### Results on Debye temperature and band gap for crystals of four elements

For 10 crystals of four elements, Debye temperature and band gap were calculated with Quantum ESPRESSO at the PBEsol level, and the results are collected below.

| crystal | elastic Debye temperature (K) | band gap (eV) |
|---|---|---|
| Li6BrClO2 (P4/mmm) | 560 | 4.522 |
| Cd3HgTeSe3 (P3m1) | 160 | 0.000 |
| BaSrBrN (P2/m) | 240 | 1.133 |
| MgCdGe2O6 (R3) | 535 | 2.499 |
| MgZrAlIr (F-43m) | 361 | 0.977 |
| Li4Zn4PN3 (P-43m) | 547 | 0.000 |
| SrTiAl2O6 (P4/mmm) | 791 | 0.392 |
| Cs5KTe2H2 (I4/mmm) | 150 | 1.855 |
| Rb2IBrO6 (R3m) | 232 | 3.043 |
| Na3ScIn2S6 (C2/m) | 352 | 1.785 |

At 791 K, the Debye temperature of SrTiAl2O6 is the highest in the set, while Cs5KTe2H2 comes lowest with 150 K. As far as this table goes, knowing the band gap says little about the Debye temperature.

Measured band gaps are usually larger than those calculated with PBEsol. Whether each of these crystals can actually be made is not shown by such calculations. Some of them exist only on paper.